For 6 films with (010) faces, electron affinity, mean nearest-neighbour distance and band gap were calculated with PBEsol in GPAW, and the table gives the results.

| crystal | crystal structure | film | electron affinity (eV) | mean nearest-neighbour distance (Å) | band gap (eV) |
|---|---|---|---|---|---|
| RbHfAgTe3(010) | P2_1/m | 4.2 Å | 3.812 | 2.857 | 1.4 |
| Mg2SeS(010) | Pmmn | 5.3 Å | 2.889 | 2.572 | 2.4 |
| BeCd4Te3Se2(010) | Cm | 6.5 Å | 3.822 | 2.513 | 1.7 |
| Rb2K3Cl5(010) | C2/m | 10.7 Å | 1.197 | 3.203 | 4.3 |
| ZnGeN2(010) | Pna2_1 | 12.8 Å | 4.460 | 1.881 | 1.6 |
| AlIn3As2P2(010) | Cm | 8.3 Å | 4.032 | 2.469 | 1.2 |

Electron affinity and mean nearest-neighbour distance tend to move in opposite directions in this table. The tendency fails for RbHfAgTe3(010) and Mg2SeS(010): electron affinity 3.812 eV against 2.889 eV, mean nearest-neighbour distance 2.857 Å against 2.572 Å. The crystal with the larger electron affinity, RbHfAgTe3(010), has the larger mean nearest-neighbour distance. The largest electron affinity is that of ZnGeN2(010), at 4.460 eV, and the smallest is that of Rb2K3Cl5(010), at 1.197 eV.